## The formation energy, band gap and effective electron mass of crystals that contain silver

Calculations with r2SCAN in VASP supplied the formation energy, band gap and effective electron mass of the 11 crystals that contain silver shown in the table. The mean atomic mass is not a calculated result but follows directly from the chemical formula.

| crystal | structure | formation energy (eV/atom) | band gap (eV) | mean atomic mass (u) | electron mass (mₑ) |
|---|---|---|---|---|---|
| Ag2HgSiTe3Se | Cm | -0.178 | 0.448 | 113.3 | 0.1 |
| Cu2AgPSe4 | I-42m | -0.198 | 0.543 | 72.7 | 0.1 |
| Ag4BrCl3 | P-43m | -0.555 | 1.565 | 77.2 | 0.3 |
| BeAg2SiS4 | C2 | -0.573 | 1.611 | 47.6 | 0.4 |
| AgHgAsO3 | Cc | -0.710 | 1.883 | 71.9 | 2.5 |
| YAg3Br6 | Fm-3m | -0.885 | 0.620 | 89.2 | 0.4 |
| Cs2AgBiI4Br2 | I4/mmm | -1.235 | 1.224 | 125.0 | 0.2 |
| KAgBr2 | P-3m1 | -1.266 | 2.828 | 76.7 | 0.3 |
| KAgF2 | P-3m1 | -1.987 | 2.207 | 46.2 | 0.6 |
| TaNbAg2O6 | C2 | -2.141 | 1.947 | 58.6 | 0.8 |
| Al2AgAuO4 | C2/m | -2.201 | 1.313 | 52.9 | 0.6 |

The mean atomic mass hardly distinguishes Cu2AgPSe4 from AgHgAsO3, at 72.7 u and 71.9 u, whereas the effective electron mass differs clearly: 0.1 mₑ against 2.5 mₑ. As the mean atomic mass increases, the effective electron mass tends to decrease.

Take AgHgAsO3 and BeAg2SiS4. The mean atomic mass of AgHgAsO3 is higher, 71.9 u against 47.6 u, but its effective electron mass, 2.5 mₑ, is larger than that of BeAg2SiS4, 0.4 mₑ. Another counterexample is YAg3Br6, whose mean atomic mass is higher than that of Cu2AgPSe4 (89.2 u against 72.7 u), while its effective electron mass, at 0.4 mₑ, is larger than the 0.1 mₑ of Cu2AgPSe4.

These calculations do not show whether every crystal listed can actually be made. Some are known only on paper.